Table of density of states near the Fermi level and work function for films that contain silver

Calculated density of states near the Fermi level and work function are given below for 7 films that contain silver. All values were obtained with PBE+D3(BJ) using CP2K. All structures used here had previously been relaxed with PBE.

| crystal | crystal structure | film | DOS within 0.2 eV of the Fermi level (states/eV per atom) | work function (eV) |
|---|---|---|---|---|
| In4CuAg(100) | I422 | 10.3 Å | 0.493 | 3.837 |
| Ag3Au(111) | – | 7 Å, Ag at the surface | 0.484 | 4.762 |
| InAg3(111) | Cu3Au type | 7.3 Å | 0.441 | 4.346 |
| SrAg2(110) | Imma | 6.2 Å | 0.413 | 3.257 |
| Mg2AgAu(111) | – | 7 Å, Mg at the surface | 0.365 | 4.268 |
| Cd2AgAu(111) | – | 7 Å, Cd at the surface | 0.322 | 4.101 |
| Ag3Sn(100) | Pmmn | 7.3 Å | 0.315 | 4.408 |

The work function shows no obvious dependence on the density of states near the Fermi level across the table. The highest density of states near the Fermi level here belongs to In4CuAg(100) (0.493 states/eV per atom), and the lowest to Ag3Sn(100) (0.315 states/eV per atom).